For this exercise I calculated the density and band gap of 8 crystals of space group P-43m that contain phosphorus with r2SCAN, running VASP 6.6.1, and collected the results in the table below. Only the mean atomic mass is not a calculated result here. The formula determines it.

| crystal | density (g/cm³) | band gap (eV) | mean atomic mass (u) |
|---|---|---|---|
| Mg3SbAsP4 | 3.0 | 0.00 | 43.72 |
| Mg3Pd3P4 | 4.6 | 0.00 | 51.61 |
| Y4P2Te3 | 4.0 | 0.32 | 88.93 |
| Ge3P4 | 4.0 | 0.41 | 48.83 |
| NaSrIn3P4 | 3.9 | 0.64 | 64.33 |
| Mg3Zn3P4 | 3.4 | 1.17 | 39.30 |
| AlB3P4 | 2.8 | 1.20 | 22.91 |
| Al3InP4 | 3.1 | 2.06 | 39.96 |

Crystals with a higher mean atomic mass mostly have a higher density as well. Not every pair fits. The density of Mg3SbAsP4 is lower than that of Mg3Zn3P4 (3.0 g/cm³ against 3.4 g/cm³), although the mean atomic mass of Mg3SbAsP4 is higher (43.72 u against 39.30 u). I find Mg3SbAsP4 less dense than Mg3Zn3P4, although its atoms are heavier. The explanation is the volume per atom, 24.03 Å³ for Mg3SbAsP4 and 19.39 Å³ for Mg3Zn3P4. With density being mass over volume per atom, nothing else is needed. No crystal in the table has a density above that of Mg3Pd3P4 (4.6 g/cm³) or below that of AlB3P4 (2.8 g/cm³).